## Results table: density and effective hole mass of crystals that contain oxygen

Calculated with PBEsol in GPAW, the density and effective hole mass of 8 crystals that contain oxygen are collected in the table below. Calculations of this kind do not show whether all of these crystals can be made, and some exist only on paper.

```
crystal	density (g/cm³)	hole mass (mₑ)
Si3SnO8 (C2/m)	5.15	1.32
Ba2MgGe2O7 (P-42_1m)	4.72	6.43
CaHfAl2O6 (P4/mmm)	6.27	0.81
GeO2 (Pccn)	3.54	2.71
HfTiGe2O8 (C2/m)	6.59	1.75
SrMnTeO6 (P312)	5.05	3.58
Ti2SnPb3O9 (P4mm)	8.44	0.57
Sc2BiBrO4 (P4/mmm)	5.11	1.23
```

The largest effective hole mass in the table belongs to Ba2MgGe2O7 (6.43 mₑ), the smallest to Ti2SnPb3O9 (0.57 mₑ). Crystals with a larger effective hole mass mostly have a lower density, though not in every case. Against the tendency, HfTiGe2O8 shows a larger effective hole mass than Sc2BiBrO4 (1.75 mₑ vs. 1.23 mₑ), while its density is higher (6.59 g/cm³ vs. 5.11 g/cm³). Splitting the table, the 3 crystals that contain germanium average 3.63 mₑ in effective hole mass, while the remaining ones average 1.50 mₑ.